**Point defects in crystals that contain indium: maximum shift of a host atom and outward shift of the neighbours**

This table gathers 10 point defects in crystals that contain indium and gives the maximum shift of a host atom and outward shift of the neighbours of each, as SevenNet-l3i5 predicts them in SevenNet 0.13.0.

| crystal | crystal structure | defect | max. shift of a host atom (Å) | mean outward shift of neighbours (Å) |
|---|---|---|---|---|
| InAlSb2 | R3m | Sb vacancy (next to 1 Al and 3 In), cell of 27 atoms | 0.8 | −0.52 |
| LiInSe2 | I-42d | Se-on-Li antisite, cell of 32 atoms | 0.7 | 0.16 |
| AlIn2Sb2As | P3m1 | Sb vacancy (next to 4 In), cell of 23 atoms | 0.7 | −0.50 |
| GaInBiAs | R3m | Bi-on-As antisite, cell of 28 atoms | 0.3 | 0.19 |
| Al3InO6 | R3 | In-on-Al antisite (site 1 of 3), cell of 40 atoms | 0.2 | 0.17 |
| AlGa4InN6 | P3m1 | In-on-Ga antisite (site 2 of 4), cell of 36 atoms | 0.2 | 0.16 |
| AlInO3 | R3c | In-on-Al antisite, cell of 40 atoms | 0.2 | 0.16 |
| GaIn3P4 | P-43m | In-on-Ga antisite, cell of 32 atoms | 0.1 | 0.14 |
| LiIn | CsCl type | In vacancy, cell of 31 atoms | 0.1 | −0.07 |
| Al2GaIn3N6 | Cm | Ga-on-Al antisite (site 2 of 2), cell of 24 atoms | 0.1 | 0.05 |

No crystal here has an outward shift of the neighbours above that of the Bi-on-As antisite in GaInBiAs, 0.19 Å, and none falls below that of the Sb vacancy in InAlSb2, −0.52 Å. The outward shift of the neighbours and the maximum shift of a host atom show no clear relation in this table.